### Overview of the calculated mean nearest-neighbour distance and minimum optical phonon frequency of crystals of space group Pmm2 that contain phosphorus

Listed below are the mean nearest-neighbour distance and minimum optical phonon frequency of 10 crystals of space group Pmm2 that contain phosphorus, as calculated with PET-OMat-S in UPET.

| crystal | mean nearest-neighbour distance (Å) | min. optical phonon at Γ (cm⁻¹) |
|---|---|---|
| AlGaPN | 2.083 | 150.74 |
| Nb4AsP3 | 2.558 | 81.88 |
| YAlAsP | 2.524 | 74.31 |
| AlTlAsP | 2.492 | 58.76 |
| Ga2In2SbAs2P | 2.544 | 49.85 |
| In4As3P | 2.634 | 49.63 |
| ZnPbSbP | 2.560 | 45.38 |
| GaTlAsP | 2.507 | 43.34 |
| InTlAsP | 2.637 | 42.18 |
| In4BiSb2P | 2.794 | 26.25 |

Values of the mean nearest-neighbour distance range from 2.083 Å for AlGaPN to 2.794 Å for In4BiSb2P. Across the table, a larger mean nearest-neighbour distance mostly coincides with a lower minimum optical phonon frequency.

One deviation is seen for Nb4AsP3 compared with GaTlAsP: the mean nearest-neighbour distance is larger for Nb4AsP3 (2.558 Å) than for GaTlAsP (2.507 Å), whereas the minimum optical phonon frequency of Nb4AsP3 (81.88 cm⁻¹) is higher than that of GaTlAsP (43.34 cm⁻¹). A steady rise in the mean nearest-neighbour distance is observed when a single element is replaced by its heavier group homologues (AlTlAsP 2.492 Å, GaTlAsP 2.507 Å, InTlAsP 2.637 Å).